The band gaps given below for 9 crystals of three elements were obtained from GLLB-SC calculations performed with GPAW. Prior to these calculations, the geometries were optimised with r2SCAN+rVV10. We note that the mean atomic mass follows from the composition and was not computed.

```
crystal          band gap (eV)  mean atomic mass (u)
InGeTe3 (P-31m)            1.0                114.05
PbSnS2 (Amm2)              1.2                 97.51
IrTe6Br3 (R-3c)            1.7                119.75
PdSiS3 (C2/m)              2.2                 46.14
PbIF (P4/nmm)              3.4                117.70
GeICl (Pnma)               3.9                 78.33
SnICl (Pnma)               3.9                 93.69
AlB2N3 (Cm)                4.4                 15.10
SiHCl2 (P2_1/c)            7.4                 25.00
```

There is a general tendency for the band gap to decrease as the mean atomic mass increases. A comparison of IrTe6Br3 and InGeTe3 runs against this tendency. IrTe6Br3 has the higher mean atomic mass of the two (119.75 u against 114.05 u), while its band gap (1.7 eV) is larger than that of InGeTe3 (1.0 eV). Another such case involves PbIF and PbSnS2. Here PbIF has the higher mean atomic mass (117.70 u versus 97.51 u), whereas its band gap (3.4 eV) is larger than that of PbSnS2 (1.2 eV). A mean band gap of 5.1 eV is found for the 3 crystals that contain chlorine, and a mean of 2.3 eV for all others.